## Crystals that contain strontium: calculated band gaps

Listed here are 15 crystals that contain strontium together with their band gaps, as calculated in GPAW at the HSE06@PBE level. These calculations start from structures that had already been relaxed with PBEsol. No calculation is needed for the mean atomic mass, which is determined by the formula.

| crystal | structure | band gap (eV) | mean atomic mass (u) |
|---|---|---|---|
| Sr3Nb4Pb3S16 | C2/m | 2.476 | 68.0 |
| SrZrHfPbO6 | F-43m | 4.596 | 66.1 |
| SrPbF4 | R-3m | 5.847 | 61.8 |
| SrSiN2 | P2_1/c | 4.293 | 35.9 |
| Sr3SbN | Pm-3m | 1.164 | 79.7 |
| BaSrZr2O6 | Imm2 | 5.419 | 50.3 |
| Sr4SO3 | Pm-3m | 4.289 | 53.8 |
| Sr3P4 | Fdd2 | 1.497 | 55.3 |
| Ba2SrCl6 | P-62m | 5.652 | 63.9 |
| BaSrLi2P2 | Imm2 | 1.842 | 50.1 |
| CsSrBr3 | cubic perovskite | 5.405 | 92.0 |
| BaSrO2 | R-3m | 4.100 | 64.2 |
| SrSnO3 | R-3 | 4.453 | 50.9 |
| SrHBr | P4/nmm | 4.751 | 56.2 |
| BaSrZrSnO6 | Pmmm | 5.417 | 53.1 |

The band gap shows no obvious dependence on the mean atomic mass across the table. SrPbF4 has the largest band gap in the table, at 5.847 eV, while Sr3SbN has the smallest, at 1.164 eV.